**Calculated surface energy and work function of films with (100) faces**

For 10 films with (100) faces I ran PBEsol calculations in VASP 6.6.1. The table shows the resulting surface energy and work function.

| crystal | crystal structure | film | surface energy (J/m²) | work function (eV) |
|---|---|---|---|---|
| PdF4(100) | I4_1md | 9.9 Å | 0.64 | 8.74 |
| VO2(100) | P4_2/mnm | 9.1 Å | 0.71 | 5.73 |
| YSc2In2N5(100) | C2/m | 14.0 Å | 2.28 | 5.06 |
| Cu3Sn(100) | Pmmn | 6.4 Å | 1.10 | 4.66 |
| CuAuSn2(100) | Pnnm | 10.5 Å | 1.13 | 4.55 |
| CuAg2Sn(100) | P2_1/m | 4.9 Å | 0.78 | 4.54 |
| SnPb(100) | Pmma | 11.8 Å | 0.52 | 4.23 |
| AuSn2(100) | Pbca | 6.9 Å | 0.70 | 4.17 |
| Hf2Pd(100) | I4/mmm | 9.8 Å | 2.29 | 3.76 |
| KGa2In2(100) | I4/mmm | 9.2 Å | 0.54 | 3.58 |

For these entries the surface energy and the work function look unrelated, at least without a clear trend one way or the other. The work function ranges from 3.58 eV for KGa2In2(100) up to 8.74 eV for PdF4(100).